## Computed values for crystals that contain magnesium: Poisson's ratio, bulk modulus and minimum direct gap

The table covers 6 crystals that contain magnesium. Its columns give the Poisson's ratio, bulk modulus and minimum direct gap, as calculated with r2SCAN+D4 in the unnamed code.

```
crystal             Poisson's ratio  bulk modulus (GPa)  minimum direct gap (eV)
MgZnCd2S4 (Pm)               0.3576                  65                     2.25
Mg3Zn2CdSe6 (P31m)           0.3435                  56                     2.17
CaMg2Bi2 (P-3m1)             0.2256                  40                     1.19
CaMg2Sb2 (P-3m1)             0.2227                  45                     2.04
CaMg2As2 (P-3m1)             0.2027                  56                     2.39
CaMg2N2 (P-3m1)              0.2014                 112                     2.82
```

Most crystals with a larger minimum direct gap also show a higher bulk modulus. CaMg2As2 goes against this tendency when set beside MgZnCd2S4. Its minimum direct gap is larger (2.39 eV against 2.25 eV). Its bulk modulus is lower (56 GPa against 65 GPa). Down the group, the bulk modulus falls at each step: CaMg2As2 56 GPa, CaMg2Sb2 45 GPa, CaMg2Bi2 40 GPa.